Crystals that contain tin compared by minimum direct gaps

Calculations with LDA, run in Quantum ESPRESSO 7.5, provide the minimum direct gaps of the 10 crystals that contain tin in the table below. The formula alone fixes the mean atomic mass, so this column does not depend on the calculations.

| crystal | mean atomic mass (u) | minimum direct gap (eV) |
|---|---|---|
| SrTi2SnO6 (Fm-3m) | 40 | 1.508 |
| ZnSnO3 (R-3) | 46 | 1.627 |
| Si4GeSn5 (Imm2) | 78 | 0.448 |
| MgSnSeS (R3m) | 64 | 0.533 |
| Ti3SnO8 (P3m1) | 33 | 3.611 |
| SnO2 (I4_1/amd) | 50 | 2.063 |
| SnSiO4 (P-3m1) | 35 | 1.874 |
| Si3SnO8 (P3m1) | 28 | 3.242 |
| Ti2SnPb3O9 (Cmmm) | 65 | 2.387 |
| Sn2Se3S (P3m1) | 84 | 0.795 |

The smallest minimum direct gap belongs to Si4GeSn5 (0.448 eV), the largest minimum direct gap to Ti3SnO8 (3.611 eV). As a rule, the minimum direct gap is smaller where the mean atomic mass is higher. The tendency does not hold for Ti2SnPb3O9 and SrTi2SnO6. Although Ti2SnPb3O9 has a higher mean atomic mass (65 u against 40 u), its minimum direct gap is larger than that of SrTi2SnO6 (2.387 eV against 1.508 eV). Crystals that contain oxygen, 7 in this table, reach a mean minimum direct gap of 2.330 eV, while the others average 0.592 eV.

The results do not tell us whether each of these crystals can be made. Some are known only on paper.